Results for crystals of space group P2/m that contain carbon: lattice parameter c, density, volume per atom and lattice parameter b

All values in the table come from PBE calculations in Quantum ESPRESSO 7.5, and they cover the lattice parameter c, density, volume per atom and lattice parameter b of 6 crystals of space group P2/m that contain carbon.

| crystal | c (Å) | density (g/cm³) | volume per atom (Å³) | b (Å) |
|---|---|---|---|---|
| Si3C | 6.0923 | 2.6 | 15.2 | 3.4085 |
| Hf2CN | 7.9665 | 13.1 | 12.2 | 3.2559 |
| ZrTaC2 | 7.9285 | 10.2 | 12.0 | 3.2384 |
| HfTaC2 | 7.8873 | 13.5 | 11.8 | 3.2212 |
| TiTaC2 | 7.6370 | 9.8 | 10.7 | 3.1216 |
| TaVC2 | 7.5119 | 10.4 | 10.2 | 3.0641 |

Looking at volume per atom, Si3C comes out highest at 15.2 Å³ and TaVC2 lowest at 10.2 Å³. Sorted by volume per atom, the crystals stand in exactly the same order as sorted by lattice parameter b, without exception. There is no steady trend in the volume per atom down the group in TiTaC2 10.7 Å³, ZrTaC2 12.0 Å³, HfTaC2 11.8 Å³.